## Computed maximum zone-centre phonon frequency without LO shift and lattice parameter a of crystals of the WC type

The table lists the maximum zone-centre phonon frequency without LO shift and lattice parameter a of 11 crystals of the WC type, calculated with optB88-vdW in CP2K.

```
crystal  max. phonon at Γ, no LO shift (cm⁻¹)  a (Å)
VN                                     579.02   2.75
AlCu                                   283.76   2.82
MoN                                    472.60   2.88
TaN                                    527.06   2.94
NbN                                    507.87   2.97
NbC                                    474.81   3.07
TiS                                    366.57   3.28
NbP                                    351.80   3.35
HfS                                    306.25   3.40
TaAs                                   240.52   3.43
NbAs                                   251.29   3.45
```

- Lattice parameter a: maximum 3.45 Å (NbAs), minimum 2.75 Å (VN).
- The lattice parameter a tends to be smaller where the maximum zone-centre phonon frequency without LO shift is higher.
- This does not hold for NbC and AlCu. The maximum zone-centre phonon frequency without LO shift of NbC, 474.81 cm⁻¹, exceeds the 283.76 cm⁻¹ of AlCu, but the lattice parameter a of NbC is larger: 3.07 Å against 2.82 Å.
- The lattice parameter a rises step by step along NbN 2.97 Å, NbP 3.35 Å, NbAs 3.45 Å, where one element is replaced by the next in its group.